# Computed values of density of states near the Fermi level and Fermi velocity for crystals that contain nickel

The table below lists the density of states near the Fermi level and Fermi velocity of 8 crystals that contain nickel, all of which were calculated with MS2 in VASP 6.6.1. The geometries were not relaxed as part of these calculations, but had been relaxed beforehand with r2SCAN.

| crystal | structure | DOS within 0.2 eV of the Fermi level (states/eV per atom) | mean Fermi velocity (×10⁵ m/s) |
|---|---|---|---|
| NiRh2 | Immm | 1.52 | 2.880 |
| VNi2 | Immm | 0.84 | 3.534 |
| Ni2AuBi | F-43m | 0.87 | 3.674 |
| FeNi3 | Cu3Au type | 0.62 | 3.837 |
| AlNi2Au | F-43m | 0.62 | 5.181 |
| InNi2Au | F-43m | 0.66 | 5.249 |
| Ni2AuSn | F-43m | 0.61 | 5.893 |
| NiSi | Pmmn | 0.26 | 6.020 |

In most cases, the crystals with a higher Fermi velocity are the ones whose density of states near the Fermi level is lower, so the two properties tend to change in opposite directions. An example that breaks the trend is InNi2Au, whose Fermi velocity of 5.249 ×10⁵ m/s is higher than the 3.837 ×10⁵ m/s of FeNi3, but whose density of states near the Fermi level of 0.66 states/eV per atom is higher than the 0.62 states/eV per atom of FeNi3. The two ends of the range of density of states near the Fermi level are NiRh2, with the highest density of states near the Fermi level of 1.52 states/eV per atom, and NiSi, with the lowest density of states near the Fermi level of 0.26 states/eV per atom.